A table of mean nearest-neighbour distance, Drude plasma energy and product of resistivity and mean free path for crystals of space group Pmmm

Using VASP 6.6.1 with PBE, we calculated the mean nearest-neighbour distance, Drude plasma energy and product of resistivity and mean free path of 7 crystals of space group Pmmm. The results are tabulated here.

```
crystal,mean nearest-neighbour distance (Å),Drude plasma energy (eV),resistivity × mean free path (×10⁻¹⁶ Ω m²)
AgPd,2.7978,4.919,11.11
NiIrW2,2.6694,5.409,9.47
CoNiW2,2.6455,5.429,9.31
CoAgW2,2.6188,5.275,8.13
MnFeNiPt,2.6296,5.845,6.99
CoNiPt2,2.6518,6.213,6.44
Ni3Pd,2.4949,6.074,5.50
```

Mean nearest-neighbour distances range from 2.4949 Å for Ni3Pd to 2.7978 Å for AgPd. Where the mean nearest-neighbour distance is larger, the product of resistivity and mean free path is usually larger too. An exception is CoNiPt2, whose mean nearest-neighbour distance of 2.6518 Å exceeds that of CoAgW2 (2.6188 Å), yet whose product of resistivity and mean free path (6.44 ×10⁻¹⁶ Ω m²) is smaller than that of CoAgW2 (8.13 ×10⁻¹⁶ Ω m²). For CoNiW2 and CoNiPt2, the mean nearest-neighbour distances almost coincide at 2.6455 Å and 2.6518 Å, while the products of resistivity and mean free path are 9.31 ×10⁻¹⁶ Ω m² and 6.44 ×10⁻¹⁶ Ω m².